### Crystals that contain strontium, calculated minimum direct gaps

The table below lists the minimum direct gaps of 17 crystals that contain strontium, calculated with PBE in Quantum ESPRESSO 7.5. The geometries used here come from an earlier relaxation with PBEsol. The column with the mean atomic mass needs no calculation, since the formula fixes it.

| crystal | mean atomic mass (u) | minimum direct gap (eV) |
|---|---|---|
| BaSrLi2F6 (P4/mmm) | 35 | 6.809 |
| SrTiO3 (P4mm) | 37 | 2.342 |
| BaSrTi2O6 (Fm-3m) | 42 | 1.860 |
| SrNb2Pb3O9 (P-3m1) | 69 | 2.688 |
| SrHf2PbO6 (P4/mmm) | 75 | 3.321 |
| Sr2ZrTiO6 (P4/mcc) | 41 | 2.707 |
| SrZnO2 (Pnma) | 46 | 2.317 |
| Sr2TiPbO6 (P4/mmm) | 53 | 1.714 |
| Sr2ZrHfO6 (P4/mmm) | 54 | 3.667 |
| Sr2ZrTiO6 (Amm2) | 41 | 3.137 |
| BaSr2Hf3O9 (P4/mmm) | 66 | 4.033 |
| SrSnO3 (I4/mcm) | 51 | 1.907 |
| BaSrTi2O6 (Pmm2) | 42 | 2.242 |
| Sr2HfTiO6 (Pmm2) | 50 | 2.807 |
| Sr2ZrTiO6 (I4/m) | 41 | 2.798 |
| SrZrO3 (Cmcm) | 45 | 3.658 |
| Sr2TaBiO6 (Amm2) | 66 | 1.672 |

The largest minimum direct gap belongs to BaSrLi2F6, at 6.809 eV. The smallest belongs to Sr2TaBiO6, at 1.672 eV. The mean atomic mass does not follow the minimum direct gap in any clear way in this set. With 2.688 eV and 2.707 eV, SrNb2Pb3O9 and Sr2ZrTiO6 (P4/mcc) are nearly equal in minimum direct gap, yet the mean atomic mass is 69 u for SrNb2Pb3O9 and 41 u for Sr2ZrTiO6 (P4/mcc).